**Distance to the site's neighbours and substitution energy, computed for bromine-doped crystals**

UPET 0.3.1 calculations with PET-OMat-S supplied the distance to the site's neighbours and substitution energy of the 6 bromine-doped crystals tabulated below.

| crystal | crystal structure | defect | mean distance to neighbours (Å) | substitution energy (eV) |
|---|---|---|---|---|
| Ta4SeS | – | Br-doped, sheet, cell of 24 atoms | 3.2267 | 1.130 |
| Sc6NiTe2 | P-62m | Br-doped, cell of 27 atoms | 3.0318 | 1.065 |
| ZrTe | NiAs type | Br-doped, cell of 36 atoms | 2.9150 | 0.686 |
| GaAs | wurtzite | Br-doped, cell of 48 atoms | 2.8386 | 0.654 |
| Nb3Se4 | P6_3/m | Br-doped, cell of 42 atoms | 2.8261 | 1.124 |
| Na2Ga2Se3 | C2/m | Br-doped, cell of 28 atoms | 2.7718 | 0.140 |

The substitution energy and the distance to the site's neighbours mostly rise together in this table. Br-doped Nb3Se4 runs against this tendency: its substitution energy of 1.124 eV is higher than that of Br-doped ZrTe (0.686 eV), yet its distance to the site's neighbours, 2.8261 Å, is smaller than the 2.9150 Å of Br-doped ZrTe. Between Br-doped Na2Ga2Se3, at 0.140 eV, and Br-doped Ta4SeS, at 1.130 eV, lie all other substitution energies of the table. Neutral defects are assumed throughout, with energies for atoms exchanged with the pure elements.